# Computed volume per atom, elastic constant C11 and band gap of crystals that contain oxygen

Here are volume per atom, elastic constant C11 and band gap for 10 crystals that contain oxygen. The calculations used AM05+U and were carried out in VASP.

| crystal | structure | volume per atom (Å³) | C11 (GPa) | band gap (eV) |
|---|---|---|---|---|
| GaInCu2O4 | P-3m1 | 12.32 | 183.95 | 0.69 |
| Sr3NiO4 | Pm-3m | 15.38 | 198.03 | 0.76 |
| ScGaCu2O4 | P-3m1 | 11.80 | 211.78 | 1.35 |
| SnO2 | P4_2/mnm | 12.24 | 233.54 | 0.92 |
| ZrO2 | P4_2/mnm | 12.76 | 251.21 | 3.59 |
| TiO2 | P4_2/mnm | 10.79 | 270.12 | 2.26 |
| GeO2 | P4_2/mnm | 9.62 | 293.42 | 1.35 |
| SrTiO3 | cubic perovskite | 12.07 | 337.28 | 2.15 |
| CaTiO3 | cubic perovskite | 11.60 | 354.79 | 2.22 |
| SiO2 | P4_2/mnm | 7.87 | 421.55 | 5.41 |

The elastic constant C11 ranges from 183.95 GPa for GaInCu2O4 to 421.55 GPa for SiO2. A higher elastic constant C11 tends to go with a larger band gap. SrTiO3 and ZrO2 run against this tendency. The elastic constant C11 of SrTiO3 is higher, at 337.28 GPa against 251.21 GPa. Yet its band gap is smaller, at 2.15 eV against 3.59 eV. The series SiO2 421.55 GPa, GeO2 293.42 GPa, SnO2 233.54 GPa replaces one element by the next one down its group. Each step lowers the elastic constant C11.